# Computed band gaps for a set of crystals of space group C2

The table below lists the band gaps of 15 crystals of space group C2, calculated with PBE+D3(BJ) in GPAW. The calculations were performed on structures that had been relaxed with PBEsol beforehand. It should be added that the mean atomic mass follows from the formula alone and is not an outcome of the calculations.

| crystal | band gap (eV) | mean atomic mass (u) |
|---|---|---|
| AgAuSn3 | 0.000 | 132.19 |
| Ge5Sn2Pb3 | 0.000 | 122.22 |
| Ga2In3Sb5 | 0.000 | 109.27 |
| Si2Ge5Sn2Pb | 0.000 | 86.39 |
| Ga3In2As5 | 0.149 | 81.34 |
| Si3Ge5Sn2 | 0.491 | 68.48 |
| AlIn4As3P2 | 0.518 | 77.30 |
| Al2GaIn2As5 | 0.754 | 72.79 |
| AlGaAg2Se2S2 | 1.158 | 66.81 |
| K2Ag2SiGeO6 | 1.308 | 40.89 |
| SiSe2 | 1.417 | 62.01 |
| Al2Ag2SeS3 | 1.725 | 55.61 |
| KCuH2O2 | 2.394 | 22.78 |
| Si2SnO6 | 3.363 | 30.10 |
| Ge2CO6 | 3.775 | 28.14 |

In the majority of cases, the crystals of higher mean atomic mass are those of smaller band gap. One departure from the trend concerns AlIn4As3P2 and Si3Ge5Sn2. With 77.30 u against 68.48 u, AlIn4As3P2 has the higher mean atomic mass, but its band gap (0.518 eV) is larger than that of Si3Ge5Sn2 (0.491 eV). Taking separately the 4 crystals that contain oxygen, one finds a mean band gap of 2.710 eV for them and of 0.565 eV for the rest.